The table lists refractive index, density and lattice parameter a for 6 crystals of space group P3m1 that contain sulfur, calculated with PBE in the unnamed code.

| crystal | long-wavelength refractive index | density (g/cm³) | a (Å) |
|---|---|---|---|
| MgCdSeS | 2.33 | 3.9 | 4.210 |
| MgS | 2.01 | 2.0 | 4.034 |
| Mg3TeS2 | 2.17 | 2.8 | 4.205 |
| ZnS | 2.44 | 4.0 | 3.848 |
| Zn2SeS | 2.55 | 4.6 | 3.949 |
| MgCdS2 | 2.22 | 3.4 | 4.123 |

Sorting by density gives exactly the same order as sorting by refractive index, without exception. Zn2SeS has the highest refractive index (2.55), MgS the lowest (2.01).

PBE tends to give slightly too large volumes. The densities are correspondingly slightly too low.